Crystals of three elements and their density, density of states near the Fermi level and formation energy

SOGGA11 calculations performed in VASP provide the density, density of states near the Fermi level and formation energy of the 11 crystals of three elements collected here. The mean atomic mass is included for reference. It is derived from the formula rather than from the calculations.

| crystal | structure | density (g/cm³) | DOS within 0.2 eV of the Fermi level (states/eV per atom) | mean atomic mass (u) | formation energy (eV/atom) |
|---|---|---|---|---|---|
| W3MoN4 | P-6m2 | 14.5 | 0.5 | 87.9 | −0.2404 |
| Ta3MoN4 | P-6m2 | 13.6 | 0.4 | 86.9 | −1.0242 |
| Al2WMo5 | P-4m2 | 9.8 | 0.5 | 89.7 | −0.2353 |
| Al2RuMo5 | P-4m2 | 8.8 | 0.6 | 79.3 | −0.2520 |
| Lu2BiP | P4/nmm | 8.3 | 0.1 | 147.5 | −1.0695 |
| VAl2Mo5 | P-4m2 | 8.1 | 0.4 | 73.1 | −0.2767 |
| V3MoN4 | P-6m2 | 7.1 | 0.3 | 38.1 | −1.0249 |
| V2SnC | P6_3/mmc | 6.8 | 0.9 | 58.2 | −0.5584 |
| Ti3MoN4 | P-6m2 | 6.3 | 0.7 | 36.9 | −1.2080 |
| V2GeC | P6_3/mmc | 6.2 | 0.7 | 46.6 | −0.6832 |
| V2GaC | P6_3/mmc | 6.1 | 0.6 | 45.9 | −0.6596 |

W3MoN4 and V2GaC mark the two ends of the density range, at 14.5 g/cm³ and 6.1 g/cm³ respectively. A higher mean atomic mass is, for most entries, accompanied by a higher density. Compared with Ta3MoN4, Lu2BiP combines a higher mean atomic mass (147.5 u versus 86.9 u) with a lower density (8.3 g/cm³ versus 13.6 g/cm³), contrary to the tendency stated above. That Lu2BiP is less dense than Ta3MoN4 while having heavier atoms is explained by the greater room its atoms occupy, with a volume per atom of 29.6 Å³ against 10.6 Å³. Density is mean atomic mass divided by volume per atom, so this is the whole explanation. Averaged over the 5 crystals that contain vanadium, the density is 6.9 g/cm³. For the remaining crystals the mean is 10.2 g/cm³.